### On the densities of states near the Fermi level of crystals that contain aluminium

For 12 crystals that contain aluminium, the densities of states near the Fermi level were calculated with LDA in Quantum ESPRESSO, and the results are collected in the following table. The crystal structures had been relaxed beforehand with PBEsol. No calculation enters the mean atomic mass, which is fixed by the formula of each crystal.

```
crystal	structure	mean atomic mass (u)	DOS within 0.2 eV of the Fermi level (states/eV per atom)
Al3AsN2	P3m1	30.65	0.214
Al4Ni3	C2/m	40.57	0.493
AlCo	R-3m	42.96	0.971
TiAl3Ni4	Im-3m	45.45	0.608
Al4As3	R-3m	47.53	0.299
Al2CoRu	Heusler	53.49	0.582
TiNbAl2Co4	Pmm2	53.81	0.924
Al3Ni4Sn	Im-3m	54.30	0.343
TaNbAl4Ni2	Cm	62.40	0.748
AlInSbP	R3m	73.63	0.083
Sr2AlPd2	Fdd2	83.01	0.536
AlCd3Au3As	Pmm2	128.76	0.286
```

Of all entries, the density of states near the Fermi level of AlCo is the highest, with 0.971 states/eV per atom. The density of states near the Fermi level of AlInSbP is the lowest, with 0.083 states/eV per atom. No clear relation between the mean atomic mass and the density of states near the Fermi level can be discerned in this table.

For TiNbAl2Co4 and Al3Ni4Sn the mean atomic mass is practically the same, 53.81 u against 54.30 u. The density of states near the Fermi level, however, is 0.924 states/eV per atom in the one case and 0.343 states/eV per atom in the other. The 3 crystals that contain cobalt have a mean density of states near the Fermi level of 0.826 states/eV per atom, while the mean for the remaining crystals is 0.401 states/eV per atom.